**Computed volume per atom and transverse speed of sound for a set of crystals that contain sulfur**

The table lists the volume per atom and transverse speed of sound of 16 crystals that contain sulfur, calculated with PET-MAD-S 1.6 in UPET 0.3.1. Calculations of this kind do not show whether all of these crystals can be made. Some exist only on paper.

```json
[
  {"crystal": "WCS", "structure": "C2/m", "volume per atom (Å³)": 11.74, "transverse speed of sound (km/s)": 3.33},
  {"crystal": "Ti3S4", "structure": "P6_3/m", "volume per atom (Å³)": 18.85, "transverse speed of sound (km/s)": 3.82},
  {"crystal": "BaBeS4", "structure": "P2_1/c", "volume per atom (Å³)": 22.01, "transverse speed of sound (km/s)": 2.50},
  {"crystal": "Mg2AlAgS4", "structure": "Ama2", "volume per atom (Å³)": 22.03, "transverse speed of sound (km/s)": 2.63},
  {"crystal": "ScCuSeS", "structure": "Pmm2", "volume per atom (Å³)": 22.42, "transverse speed of sound (km/s)": 1.77},
  {"crystal": "Al2In2Se5S", "structure": "C2", "volume per atom (Å³)": 22.49, "transverse speed of sound (km/s)": 2.36},
  {"crystal": "ZnCdSeS", "structure": "P3m1", "volume per atom (Å³)": 24.05, "transverse speed of sound (km/s)": 2.05},
  {"crystal": "ZnCd3SeS3", "structure": "Pm", "volume per atom (Å³)": 24.64, "transverse speed of sound (km/s)": 1.92},
  {"crystal": "Mg5Te4S", "structure": "I4/mmm", "volume per atom (Å³)": 24.82, "transverse speed of sound (km/s)": 2.62},
  {"crystal": "TlAgS2", "structure": "I-42d", "volume per atom (Å³)": 25.67, "transverse speed of sound (km/s)": 1.44},
  {"crystal": "ZnHg3Se2S2", "structure": "Pm", "volume per atom (Å³)": 26.07, "transverse speed of sound (km/s)": 1.51},
  {"crystal": "NaInS2", "structure": "I-42d", "volume per atom (Å³)": 26.46, "transverse speed of sound (km/s)": 1.71},
  {"crystal": "Zn6Te5S", "structure": "P-4m2", "volume per atom (Å³)": 26.90, "transverse speed of sound (km/s)": 2.16},
  {"crystal": "Hf4Te3SeS4", "structure": "R3m", "volume per atom (Å³)": 27.03, "transverse speed of sound (km/s)": 1.91},
  {"crystal": "Cd4TeS3", "structure": "Cm", "volume per atom (Å³)": 27.58, "transverse speed of sound (km/s)": 1.69},
  {"crystal": "Ge8Sn4Te8Se3S", "structure": "P3m1", "volume per atom (Å³)": 28.08, "transverse speed of sound (km/s)": 1.88}
]
```

- The tendency is clear but not strict: a higher transverse speed of sound usually means a smaller volume per atom.
- Compare Zn6Te5S with ScCuSeS: transverse speed of sound 2.16 km/s against 1.77 km/s, volume per atom 26.90 Å³ against 22.42 Å³. The transverse speed of sound of Zn6Te5S is higher, yet its volume per atom is larger.
- The highest transverse speed of sound in the table belongs to Ti3S4 (3.82 km/s), the lowest to TlAgS2 (1.44 km/s).